# Calculated minimum direct gap, density and mean nearest-neighbour distance of crystals that contain iodine

For 10 crystals that contain iodine, the minimum direct gap, density and mean nearest-neighbour distance were calculated with PW91. The program used was SIESTA. The table below shows the results. The mean atomic mass in the table is not a result of the calculations. It follows directly from the chemical formula.

```
crystal	minimum direct gap (eV)	density (g/cm³)	mean nearest-neighbour distance (Å)	mean atomic mass (u)
NaI (CsCl type)	2.76	3.81	3.486	75
KBaI3 (P4/mbm)	3.48	3.33	3.497	111
SrI2 (fluorite)	3.43	4.33	3.490	114
NaI (rock salt)	3.79	3.58	3.262	75
KSrI3 (P4/mbm)	3.59	3.40	3.366	101
CaI2 (Pnnm)	3.42	3.87	3.139	98
Na5I2Cl3 (C2/m)	3.61	2.81	2.915	48
LaI3 (P6_3/m)	2.25	5.45	3.336	130
Na3LiI4 (P-43m)	4.02	2.82	2.946	73
LiIO3 (P6_3)	2.74	4.50	1.952	36
```

- In general, the mean nearest-neighbour distance is larger where the mean atomic mass is higher, although there are exceptions.
- The tendency does not hold for LaI3 and NaI (CsCl type). For LaI3, the mean atomic mass is 130 u and the mean nearest-neighbour distance is 3.336 Å. For NaI (CsCl type), they are 75 u and 3.486 Å. So LaI3 has the higher mean atomic mass but the smaller mean nearest-neighbour distance.
- Of all crystals in the table, KBaI3 has the largest mean nearest-neighbour distance and LiIO3 the smallest.